## Debye temperature, lattice parameter a and elastic constant C12 of crystals of the Cu3Au type

This table gives Debye temperature, lattice parameter a and elastic constant C12 for 9 crystals of the Cu3Au type. The values are not measured. They were calculated with PBE, using SIESTA.

| crystal | elastic Debye temperature (K) | a (Å) | C12 (GPa) |
|---|---|---|---|
| TaRu3 | 422.3 | 3.901 | 228.6 |
| HfIr3 | 368.0 | 3.969 | 226.0 |
| AlPt3 | 308.7 | 3.923 | 184.9 |
| Pd3Pt | 251.1 | 3.934 | 180.4 |
| GaPt3 | 278.0 | 3.949 | 167.3 |
| InPt3 | 246.2 | 4.056 | 162.2 |
| MgAu3 | 175.1 | 4.157 | 102.6 |
| Mg3Bi | 203.6 | 4.624 | 33.9 |
| La3In | 175.2 | 5.104 | 31.6 |

When the crystals are compared by elastic constant C12, those with a higher elastic constant C12 mostly also have a higher Debye temperature. Compare Pd3Pt and GaPt3. Pd3Pt has the higher elastic constant C12, 180.4 GPa against 167.3 GPa. Its Debye temperature, however, is lower: 251.1 K against 278.0 K.